### A table of crystals of four elements and their mean nearest-neighbour distance, effective electron mass and minimum direct gap

This table covers 17 crystals of four elements. Its columns show the mean nearest-neighbour distance, effective electron mass and minimum direct gap. Each value is the result of a calculation with PBE, done in the unnamed plane-wave code.

| crystal | structure | mean nearest-neighbour distance (Å) | electron mass (mₑ) | minimum direct gap (eV) |
|---|---|---|---|---|
| Al3InSb2P2 | R3m | 2.50 | 0.09 | 0.4 |
| Zr2PtSnS8 | C2/m | 2.48 | 0.45 | 0.7 |
| GaInAsP | I2_12_12_1 | 2.47 | 0.02 | 0.3 |
| KLaHf2O6 | Fm-3m | 2.24 | 4.01 | 2.6 |
| BaSrZr2O6 | Cmmm | 2.24 | 0.53 | 3.4 |
| Na2Nb2Se3O3 | R3 | 2.23 | 0.98 | 0.8 |
| Ba2TiPbO6 | P4mm | 2.15 | 0.49 | 1.3 |
| Ba2SbPO6 | Fm-3m | 2.05 | 0.38 | 2.6 |
| Zr2HfGeO8 | Pmm2 | 2.02 | 0.36 | 1.0 |
| YAlGa2N4 | Pm | 1.96 | 0.22 | 2.1 |
| SiGe3Sn4N8 | P1 | 1.90 | 0.51 | 1.6 |
| VGe2SbO6 | Amm2 | 1.87 | 1.36 | 1.7 |
| ScAl2InO6 | P2_1/c | 1.85 | 0.36 | 1.9 |
| ZnAl6SiN8 | Pm | 1.85 | 0.30 | 3.8 |
| YScSi2O7 | C2 | 1.74 | 2.06 | 4.9 |
| CdSi2SnO7 | C2 | 1.73 | 0.36 | 2.8 |
| MgHfSi2O7 | C2 | 1.72 | 0.62 | 4.9 |

Al3InSb2P2 has the largest mean nearest-neighbour distance in the table, at 2.50 Å. MgHfSi2O7 has the smallest, at 1.72 Å. The minimum direct gap and the mean nearest-neighbour distance tend to move in opposite directions. Where the minimum direct gap is larger, the mean nearest-neighbour distance is usually smaller. The tendency does not hold for BaSrZr2O6 and SiGe3Sn4N8. With 3.4 eV against 1.6 eV, BaSrZr2O6 has the larger minimum direct gap, but with 2.24 Å against 1.90 Å, its mean nearest-neighbour distance is larger.